Calculated mean nearest-neighbour distances for crystals of space group P2/c

We ran PBE calculations in CP2K 2026.2 for 16 crystals of space group P2/c, and the table gives their mean nearest-neighbour distances. The mean atomic mass is not a result of the calculations. It follows directly from the formula.

```
crystal   mean nearest-neighbour distance (Å)  mean atomic mass (u)
ZrTiO4                                  1.964                  33.8
ZrGe3O8                                 1.934                  36.4
NbGeO4                                  1.948                  38.3
TaAlO4                                  1.913                  45.3
ScTaO4                                  1.955                  48.3
HfTiO4                                  1.960                  48.4
ZnWO4                                   1.878                  52.2
HfSnO4                                  2.059                  60.2
ZrHfSi4                                 2.644                  63.7
LaTaO4                                  2.006                  64.0
LuTaO4                                  1.970                  70.0
HfWSi4                                  2.535                  79.1
LaSiGe                                  2.713                  79.9
GeSn                                    2.795                  95.7
SnPbP2                                  2.454                  97.0
PdSn2Pb2                                2.882                 151.6
```

The largest mean nearest-neighbour distance in the table belongs to PdSn2Pb2, at 2.882 Å. At the other end is ZnWO4, with 1.878 Å. The mean nearest-neighbour distance and the mean atomic mass tend to rise together: a larger mean nearest-neighbour distance usually comes with a higher mean atomic mass. Compare ZrTiO4 with ZnWO4. With 1.964 Å, ZrTiO4 has a larger mean nearest-neighbour distance than ZnWO4 (1.878 Å), and still its mean atomic mass of 33.8 u is lower than that of ZnWO4, which is 52.2 u.